### Calculated change in volume per atom and substitution energy of germanium-doped crystals

Here you'll find 10 germanium-doped crystals. For each, the change in volume per atom and substitution energy were calculated with PET-OMat-S+D3(BJ) in UPET 0.3.1.

```
crystal     crystal structure                      defect  change in volume (%)  substitution energy (eV)
AlN                  P6_3/mmc  Ge-doped, cell of 32 atoms                  0.82                       4.3
ScAlGa2N4               P-42m  Ge-doped, cell of 32 atoms                 -1.85                       2.3
HgTe              zinc blende  Ge-doped, cell of 54 atoms                 -0.59                       1.4
Al3As2P                 I-4m2  Ge-doped, cell of 30 atoms                 -0.03                       1.3
LaGaO3                   R-3c  Ge-doped, cell of 30 atoms                 -0.37                       1.3
Al4Se3S                  P3m1  Ge-doped, cell of 32 atoms                 -0.40                       1.2
Mg6BiSbAs2               Fmm2  Ge-doped, cell of 50 atoms                 -0.90                       1.1
InSe                      R3m  Ge-doped, cell of 28 atoms                 -0.91                       1.0
OsAs2                    Pnnm  Ge-doped, cell of 24 atoms                  0.19                       0.5
GaAgO2                 Pna2_1  Ge-doped, cell of 32 atoms                 -0.24                       0.5
```

On average, the substitution energy is 2.3 eV for the 4 crystals that contain aluminium and 1.0 eV for the rest. In this table, the substitution energy and the change in volume per atom don't seem to be related in any clear way.

These are neutral defects, with energies given for exchange of atoms with the pure elements.